Computed volume per atom and density for crystals that contain oxygen

Calculations with PET-MAD-S 1.6 in UPET 0.3.1 gave the volume per atom and density listed here for 12 crystals that contain oxygen. The mean atomic mass needed no calculation beyond the formula.

| crystal | mean atomic mass (u) | volume per atom (Å³) | density (g/cm³) |
|---|---|---|---|
| ZrHf3O8 (P1) | 62.89 | 11.63 | 9.0 |
| Sr3Hf2O7 (I4/mmm) | 60.99 | 14.69 | 6.9 |
| BaO2 (Pa-3) | 56.44 | 19.10 | 4.9 |
| LaYO3 (cubic perovskite) | 55.16 | 15.65 | 5.9 |
| KY2AgO4 (C2/m) | 48.60 | 15.15 | 5.3 |
| Zn4SeO3 (P-43m) | 48.56 | 14.01 | 5.8 |
| SrZrO3 (I4/mcm) | 45.37 | 13.88 | 5.4 |
| NbRhO4 (I4_1md) | 43.30 | 11.21 | 6.4 |
| CdTiO3 (R-3) | 41.65 | 11.79 | 5.9 |
| CuO (zinc blende) | 39.77 | 11.15 | 5.9 |
| ScGa2InO6 (P-3m1) | 39.52 | 11.25 | 5.8 |
| LaScAl2O6 (P4/mmm) | 33.38 | 10.15 | 5.5 |

Crystals with a larger volume per atom mostly had a higher mean atomic mass as well. A counterexample was KY2AgO4 compared with ZrHf3O8. Its volume per atom of 15.15 Å³ exceeded the 11.63 Å³ of ZrHf3O8, but its mean atomic mass of 48.60 u was lower than the 62.89 u of ZrHf3O8. ZrHf3O8 (11.63 Å³) and CdTiO3 (11.79 Å³) were close in volume per atom but far apart in mean atomic mass, at 62.89 u and 41.65 u. Of all entries, the volume per atom was largest for BaO2 (19.10 Å³) and smallest for LaScAl2O6 (10.15 Å³).